# Table of minimum direct gaps for crystals of space group I-42d

The following table gives minimum direct gaps for 7 crystals of space group I-42d, as calculated by the unnamed code at the HISS level. Before the property calculations, each structure was relaxed with r2SCAN. Unlike the other columns, mean atomic mass does not come from the calculations but from the formula.

<table>
<tr><th>crystal</th><th>mean atomic mass (u)</th><th>minimum direct gap (eV)</th></tr>
<tr><td>LiAlS2</td><td>24.5</td><td>5.0</td></tr>
<tr><td>LiGaS2</td><td>35.2</td><td>4.8</td></tr>
<tr><td>CuPN2</td><td>30.6</td><td>4.4</td></tr>
<tr><td>LiInS2</td><td>46.5</td><td>3.8</td></tr>
<tr><td>MgGeP2</td><td>39.7</td><td>2.4</td></tr>
<tr><td>CdGeP2</td><td>61.7</td><td>2.1</td></tr>
<tr><td>GaAuSe2</td><td>106.2</td><td>0.6</td></tr>
</table>

A higher mean atomic mass mostly goes with a smaller minimum direct gap. LiGaS2 and CuPN2 do not follow this tendency. The mean atomic mass of LiGaS2 is higher (35.2 u vs. 30.6 u), yet its minimum direct gap is larger than that of CuPN2 (4.8 eV vs. 4.4 eV). The largest minimum direct gap in the table is that of LiAlS2 (5.0 eV), the smallest that of GaAuSe2 (0.6 eV). Minimum direct gap decreases at every step down the group in the series LiAlS2 5.0 eV, LiGaS2 4.8 eV, LiInS2 3.8 eV. Mean minimum direct gap: 4.5 eV for the 3 crystals that contain sulfur, 2.4 eV for the rest.